**Calculated mean nearest-neighbour distance, Fermi velocity and density of states near the Fermi level of crystals that contain niobium**

Calculations with HSE06 in the unnamed code give the mean nearest-neighbour distance, Fermi velocity and density of states near the Fermi level of the 14 crystals that contain niobium listed here. The mean atomic mass in the table is not a result of the calculations but follows directly from the chemical formula.

| crystal | structure | mean atomic mass (u) | mean nearest-neighbour distance (Å) | mean Fermi velocity (×10⁵ m/s) | DOS within 0.2 eV of the Fermi level (states/eV per atom) |
|---|---|---|---|---|---|
| Nb2AlN | R-3m | 56.70 | 2.352 | 3.463 | 0.5 |
| NbV3 | P4/mmm | 61.43 | 2.648 | 4.448 | 1.4 |
| NbRu | Cmmm | 96.99 | 2.687 | 5.193 | 0.7 |
| Nb2CuRu | Cmmm | 87.61 | 2.742 | 5.858 | 0.5 |
| NbSe | NiAs type | 85.94 | 2.622 | 5.875 | 0.6 |
| NbPt2 | I4/mmm | 161.02 | 2.737 | 5.996 | 0.3 |
| NbAlCu2 | P4/mmm | 61.75 | 2.600 | 6.362 | 0.4 |
| Nb3Mo | Fm-3m | 93.67 | 2.808 | 6.583 | 0.9 |
| NbB | Cmcm | 51.86 | 2.139 | 6.695 | 0.2 |
| NbS | WC type | 62.48 | 2.504 | 6.783 | 0.5 |
| TaNbW2 | Heusler | 160.38 | 2.787 | 7.206 | 0.7 |
| TaNbC2 | R-3m | 74.47 | 2.220 | 8.870 | 0.3 |
| ZrNbN2 | P4/mmm | 53.04 | 2.235 | 9.674 | 0.4 |
| TaNbCN | R3m | 74.97 | 2.178 | 9.805 | 0.2 |

- There is a tendency for a larger mean nearest-neighbour distance to go with a higher mean atomic mass.
- One counterexample is NbV3, whose mean nearest-neighbour distance of 2.648 Å is larger than that of TaNbCN (2.178 Å), although its mean atomic mass, 61.43 u, is lower than the 74.97 u of TaNbCN.
- The same holds for Nb3Mo and NbPt2: although Nb3Mo has a larger mean nearest-neighbour distance, 2.808 Å compared with 2.737 Å, its mean atomic mass (93.67 u) is lower than that of NbPt2 (161.02 u).
- Of the crystals in the table, Nb3Mo has the largest mean nearest-neighbour distance at 2.808 Å, and NbB has the smallest, at 2.139 Å.
- The mean nearest-neighbour distance does not settle the mean atomic mass, as Nb2CuRu and NbPt2 show. Their mean nearest-neighbour distance is close (2.742 Å against 2.737 Å), while their mean atomic mass is 87.61 u against 161.02 u.